**Calculated ionisation energy, surface energy and band gap for films with (100) faces that contain oxygen**

Here are 11 films with (100) faces that contain oxygen together with their ionisation energy, surface energy and band gap. These values are calculated, not measured: the method is r2SCAN, and the program is the unnamed code.

```
crystal        crystal structure    film  ionisation energy (eV)  surface energy (J/m²)  band gap (eV)
KAg2AsO4(100)              I-42m   8.8 Å                    5.52                    0.4           1.12
ZnO(100)                P4_2/mnm  11.0 Å                    5.74                    0.8           1.41
LiLaTiO4(100)             P4/nmm   5.6 Å                    4.75                    1.1           2.27
Mg2SnO4(100)                Pbam   7.8 Å                    6.82                    1.8           2.31
Ba2ZrO4(100)              I4/mmm   6.3 Å                    3.73                    1.0           2.77
SrTiO3(100)               I4/mcm   8.2 Å                    6.40                    1.2           2.83
GeO2(100)                 rutile   6.6 Å                    8.87                    1.2           3.12
LiGeBO4(100)                 I-4   6.8 Å                    5.91                    1.4           3.13
Ta2O5(100)                  Cmmm   7.7 Å                    6.75                    0.8           3.13
MgTaNbO6(100)            P-42_1m   7.1 Å                    8.23                    1.2           3.22
HfO2(100)                 P2_1/c   5.0 Å                    7.63                    1.8           4.16
```

In most rows, the ionisation energy is higher when the band gap is larger. This is a tendency rather than a strict rule. Compare Ba2ZrO4(100) and ZnO(100). Ba2ZrO4(100) has the larger band gap, 2.77 eV against 1.41 eV. But its ionisation energy, 3.73 eV, is lower than the 5.74 eV of ZnO(100). Likewise, compare LiGeBO4(100) with Mg2SnO4(100). Although LiGeBO4(100) has the larger band gap of the two (3.13 eV against 2.31 eV), its ionisation energy is lower (5.91 eV against 6.82 eV). The band gap alone does not settle the ionisation energy. For GeO2(100) and LiGeBO4(100), the band gap is 3.12 eV and 3.13 eV, nearly equal, but the ionisation energy is 8.87 eV and 5.91 eV. Reading down the band gap column, HfO2(100) has the largest value at 4.16 eV, and KAg2AsO4(100) has the smallest at 1.12 eV.